# Energy above the bulk and band gap of single layers

So we have 9 single layers. For each, the table shows the energy above the bulk and band gap, calculated with rVV10. The code was VASP.

```
crystal	energy above the bulk (J/m²)	band gap (eV)
TiSeS	0.43	0.0
CdAgSb3	0.55	0.0
SnBiSbSe4	0.42	0.5
CdSnSeS	0.38	1.0
SnPbTeSe2	0.53	0.0
FePTe3	0.46	0.0
Si6GeSn2PbC6	0.44	0.0
TiTeS	0.42	0.0
GeSb2Se4	0.48	0.0
```

Put the band gap next to the energy above the bulk. Mostly, when one goes up, the other goes down. There are 3 crystals here that contain sulfur. On average their energy above the bulk is 0.41 J/m², against 0.48 J/m² for the remaining ones. Which crystal has the highest energy above the bulk? That's CdAgSb3, at 0.55 J/m². The lowest belongs to CdSnSeS, at 0.38 J/m².